**Electron affinity and minimum direct gap of films with (11-20) faces**

We report here the electron affinity and minimum direct gap of 7 films with (11-20) faces, as calculated at the PBEsol level in GPAW.

```
crystal,crystal structure,film,electron affinity (eV),minimum direct gap (eV)
SiC(11-20),wurtzite,"9.2 Å, H-capped",2.391,2.682
Al2PN(11-20),P3m1,3.5 Å,3.177,2.665
PbHCl(11-20),P6_3/mmc,3.9 Å,3.840,1.065
ZnSe(11-20),wurtzite,11.9 Å,3.855,1.896
AlIn2As3(11-20),P3m1,8.4 Å,4.002,1.149
Zn5Si5C5S3O2(11-20),–,"8 Å, O at the surface",4.071,0.493
CdO(11-20),wurtzite,7.3 Å,5.290,0.742
```

A larger electron affinity is, on the whole, accompanied by a smaller minimum direct gap. The comparison of ZnSe(11-20) with PbHCl(11-20) runs counter to this trend. Although ZnSe(11-20) has the larger electron affinity of the two (3.855 eV against 3.840 eV), its minimum direct gap is larger (1.896 eV against 1.065 eV). The largest minimum direct gap in the table is that of SiC(11-20) (2.682 eV), and the smallest is that of Zn5Si5C5S3O2(11-20) (0.493 eV).